Here we look at 15 crystals of three elements. For each of them the table gives the bulk modulus, mean nearest-neighbour distance and longitudinal speed of sound, calculated with MACE-MPA-0 in MACE 0.3.16.

| crystal | bulk modulus (GPa) | mean nearest-neighbour distance (Å) | longitudinal speed of sound (km/s) |
|---|---|---|---|
| CdSnS3 (R-3) | 62 | 2.5761 | 4.1 |
| Sn2Te3S (R-3m) | 24 | 2.8348 | 2.4 |
| Al2BN3 (P3m1) | 218 | 1.7226 | 10.3 |
| Ge4Te3S (R3m) | 33 | 2.6793 | 3.1 |
| LuMgZn2 (Heusler) | 62 | 2.9308 | 4.0 |
| Lu2CdS4 (spinel) | 66 | 2.6138 | 4.1 |
| IrRuO4 (I4_1md) | 249 | 1.9794 | 6.3 |
| HfNbC2 (Fd-3m) | 305 | 2.2764 | 7.4 |
| Ti2CoO4 (spinel) | 162 | 2.0036 | 6.9 |
| Ga3BAs4 (P-43m) | 72 | 2.2912 | 4.9 |
| Pd4SeS7 (R3) | 66 | 2.2213 | 3.9 |
| YGaO3 (R32) | 158 | 2.0902 | 6.6 |
| TiCoBi (half-Heusler) | 150 | 2.6072 | 4.9 |
| Mg5CuO6 (Cmmm) | 157 | 2.1199 | 8.4 |
| Ta2MoN3 (R32) | 390 | 2.2106 | 6.7 |

Crystals with a higher longitudinal speed of sound tend to have a higher bulk modulus as well. The tendency is not without exceptions. Compare Mg5CuO6 with IrRuO4: the longitudinal speed of sound of Mg5CuO6, 8.4 km/s, is higher than the 6.3 km/s of IrRuO4, and yet the bulk modulus of Mg5CuO6, 157 GPa, is lower than that of IrRuO4, 249 GPa. If we take the 5 crystals that contain sulfur, their mean bulk modulus is 50 GPa. For the remaining crystals it is 192 GPa. Of all the crystals listed, Ta2MoN3 has the highest bulk modulus, at 390 GPa. The lowest bulk modulus belongs to Sn2Te3S, at 24 GPa. The longitudinal speed of sound is almost the same for YGaO3 and Ta2MoN3, at 6.6 km/s and 6.7 km/s. Their bulk moduli, 158 GPa and 390 GPa, differ clearly.